### Calculated volume per atom and Young's modulus for crystals with the antifluorite structure

So what we're looking at is volume per atom and Young's modulus for 7 crystals with the antifluorite structure, all calculated with vdW-DF-cx in SIESTA 5.4.2.

```
crystal  volume per atom (Å³)  Young's modulus (GPa)
Rh2P                   14.009                 237.66
Rh2Sb                  18.312                 125.14
Rh2Bi                  19.892                  80.08
Mg2Si                  21.754                 109.90
Mg2Ge                  22.165                 102.36
Mg2Sn                  26.230                  72.33
Mg2Pb                  27.280                  64.01
```

Now compare Young's modulus with volume per atom: crystals with a higher Young's modulus mostly have a smaller volume per atom. Against the trend, Mg2Si has a higher Young's modulus than Rh2Bi, 109.90 GPa against 80.08 GPa, and a volume per atom that is larger, 21.754 Å³ against 19.892 Å³. Look at Mg2Si 109.90 GPa, Mg2Ge 102.36 GPa, Mg2Sn 72.33 GPa, Mg2Pb 64.01 GPa. Going down the group, the Young's modulus falls every time. For the Young's modulus, the 4 crystals that contain magnesium give a mean of 87.15 GPa, and all the others a mean of 147.63 GPa. Among these crystals, Rh2P has the highest Young's modulus, 237.66 GPa, while Mg2Pb has the lowest, 64.01 GPa.